### Point defects in crystals that contain silver, calculated substitution energy and distance to the site's neighbours

This page collects calculated substitution energy and distance to the site's neighbours for 14 point defects in crystals that contain silver. The calculations were carried out in UPET 0.3.1 at the PET-OMAD-S level.

| crystal | crystal structure | defect | substitution energy (eV) | mean distance to neighbours (Å) |
|---|---|---|---|---|
| Ag2SeO4 | Fddd | Li-doped, cell of 28 atoms | -3.368 | 2.3963 |
| Mg2Ag2CO | R3m | P-doped, −0.8% biaxial strain in the (0001) plane, cell of 24 atoms | -2.265 | 2.4605 |
| K2Ag8Te3Se3 | Pmm2 | La-doped, cell of 32 atoms | -2.244 | 3.8244 |
| Mg2GaAgS4 | Pmn2_1 | Li-doped, cell of 32 atoms | -2.036 | 2.4483 |
| Y2CoAgSb2 | R3m | Pt-doped, cell of 24 atoms | -1.621 | 2.8212 |
| LiAg2AsO4 | I-42m | Pb-doped, cell of 32 atoms | -0.986 | 2.5046 |
| ZrAg | P4/nmm | Pd-doped, cell of 32 atoms | -0.978 | 3.0754 |
| InAgSe2 | R-3m | Cl-doped, cell of 52 atoms | -0.759 | 2.8833 |
| InCu2Ag3 | P-6m2 | Au-doped, cell of 24 atoms | -0.173 | 2.8812 |
| InAgO2 | R-3m | Sn-doped, cell of 28 atoms | -0.132 | 2.0975 |
| LiGaAg2 | Heusler | Sn-doped, cell of 32 atoms | -0.006 | 2.8168 |
| Ga3AgAs2Se2 | P-4m2 | Hg-doped, cell of 32 atoms | 0.176 | 2.6579 |
| ScZrAgSe4 | Imma | Te-doped, cell of 56 atoms | 0.824 | 2.8147 |
| TaAgS3 | Cmcm | P-doped, cell of 30 atoms | 1.257 | 2.4490 |

The distance to the site's neighbours cannot be told from the substitution energy here, since no clear relation between the two is found. The substitution energy of P-doped Mg2Ag2CO, -2.265 eV, is close to that of La-doped K2Ag8Te3Se3, -2.244 eV. The distance to the site's neighbours, however, is 2.4605 Å for P-doped Mg2Ag2CO and 3.8244 Å for La-doped K2Ag8Te3Se3. Among the listed crystals, the substitution energy is highest for P-doped TaAgS3, at 1.257 eV, and lowest for Li-doped Ag2SeO4, at -3.368 eV.